# Crystals that contain indium: mean nearest-neighbour distance and elastic constant C11

GPAW 26.7.0 calculations at the PBE+D3(BJ) level provide the mean nearest-neighbour distance and elastic constant C11 listed here for 10 crystals that contain indium. The mean atomic mass is not a calculated result but follows from the formula.

| crystal | mean atomic mass (u) | mean nearest-neighbour distance (Å) | C11 (GPa) |
|---|---|---|---|
| InTe (P6_3/mmc) | 121 | 2.8138 | 52.1 |
| GaInTeSe (P-3m1) | 98 | 2.6335 | 62.7 |
| GaIn3TeSe3 (P3m1) | 97 | 2.6524 | 63.1 |
| In2SeS (P-3m1) | 85 | 2.5919 | 69.1 |
| InSe (rock salt) | 97 | 2.9151 | 84.1 |
| ScInO3 (P3m1) | 42 | 2.0590 | 235.2 |
| GaIn3P4 (P-43m) | 67 | 2.4549 | 101.2 |
| InS (rock salt) | 73 | 2.8026 | 86.1 |
| InTe (P-6m2) | 121 | 2.8145 | 52.8 |
| In3AsP2 (I-4m2) | 80 | 2.5678 | 109.5 |

The highest elastic constant C11 in the table belongs to ScInO3 (235.2 GPa), the lowest to InTe (P6_3/mmc) (52.1 GPa). As a rule, a higher mean atomic mass goes with a lower elastic constant C11 in this table, though not in every case. Compared with In2SeS, InSe has the higher mean atomic mass (97 u against 85 u), yet its elastic constant C11, at 84.1 GPa against 69.1 GPa, is higher. The 4 crystals that contain tellurium have a mean elastic constant C11 of 57.7 GPa, the others one of 114.2 GPa.